### Crystals with the zinc-blende structure: effective electron mass, band gap and lattice parameter a

GPAW 26.7.0 calculations with MS2 give the effective electron mass, band gap and lattice parameter a of the 13 crystals with the zinc-blende structure listed here. The mean atomic mass is not a calculated result but follows from the formula.

```
crystal	electron mass (mₑ)	mean atomic mass (u)	band gap (eV)	a (Å)
TiC	0.48	29.9	0.61	4.72
HfC	0.45	95.3	0.37	5.02
BN	0.37	12.4	4.96	3.60
AlN	0.37	20.5	3.63	4.38
BeSe	0.35	44.0	3.12	5.15
AlAs	0.32	51.0	1.80	5.69
AlSb	0.31	74.4	1.52	6.16
SiC	0.29	20.0	1.67	4.36
SiSn	0.27	73.4	0.92	6.01
SiGe	0.27	50.4	0.96	5.55
GaN	0.13	41.9	1.60	4.56
CdSe	0.09	95.7	0.92	6.11
SnC	0.07	65.4	0.79	5.04
```

A higher mean atomic mass tends to go with a larger lattice parameter a. One departure: HfC exceeds AlAs in mean atomic mass (95.3 u against 51.0 u), while its lattice parameter a of 5.02 Å is smaller than the 5.69 Å of AlAs. SnC likewise departs from the trend relative to SiGe, combining a higher mean atomic mass (65.4 u vs. 50.4 u) with a smaller lattice parameter a (5.04 Å vs. 5.55 Å). Similar mean atomic mass (95.3 u for HfC, 95.7 u for CdSe) does not imply similar lattice parameter a here: 5.02 Å against 6.11 Å. The lattice parameter a ranges from 3.60 Å for BN to 6.16 Å for AlSb. A mean lattice parameter a of 4.18 Å holds for the 3 crystals that contain nitrogen, compared with 5.38 Å for the others.